All density and volume per atom values in the following table come from PET-OMAD-S calculations in UPET 0.3.1. The table covers 12 crystals of space group Fddd.

```
crystal,density (g/cm³),volume per atom (Å³)
RuB2,7.76,8.8
KC8,2.01,12.4
VSi2,4.75,12.5
TiSi2,4.18,13.8
Ga2Ru,9.61,13.8
TaSi2,9.16,14.3
TiGe2,6.90,15.5
NbGe2,8.30,15.9
In2Ru,10.18,18.0
K2Pd3Se4,5.29,24.9
Cs2TaAgS4,4.51,31.5
Cs2NbCuSe4,4.72,32.4
```

The highest density in the table belongs to In2Ru (10.18 g/cm³), the lowest to KC8 (2.01 g/cm³). In this table, density and volume per atom are not related in any clear way.

Density is the mean atomic mass divided by the volume per atom. With the mass in u and the volume in Å³, multiplying by 1.6605 gives g/cm³. Among the 3 crystals that contain ruthenium, the density averages 9.18 g/cm³. The remaining crystals average 5.54 g/cm³. I find VSi2 and Cs2NbCuSe4 nearly matched in density (4.75 g/cm³, 4.72 g/cm³), while their volume per atom values (12.5 Å³, 32.4 Å³) are clearly different.